Computed density, formation energy and volume per atom for crystals that contain phosphorus

For 9 crystals that contain phosphorus, the table gives the density, formation energy and volume per atom, all calculated in the unnamed plane-wave code at the r2SCAN level.

```
crystal        structure  density (g/cm³)  formation energy (eV/atom)  volume per atom (Å³)
Zn3In3As2PTe3         Cm              5.4                     −0.4666                 28.08
InP            rock salt              5.8                     −0.1022                 20.72
B6PN5                 Cm              3.4                     −0.8031                  6.82
Ca2PN3              Cmce              3.4                     −1.3305                 12.53
Sr4In2PN            Amm2              4.3                     −0.7015                 30.13
In3SbAsP            Pmm2              5.4                     −0.3110                 29.58
Al4In2BiAs4P        P3m1              4.8                     −0.4091                 25.52
InP2BrO4          P4/mmm              5.1                     −1.0070                 13.09
In2SbP              P3m1              5.2                     −0.2475                 30.31
```

Crystals with a higher formation energy tend to have a higher density as well. Compare Sr4In2PN with InP2BrO4. Although the formation energy of Sr4In2PN is higher (−0.7015 eV/atom against −1.0070 eV/atom), its density is lower, at 4.3 g/cm³ against 5.1 g/cm³.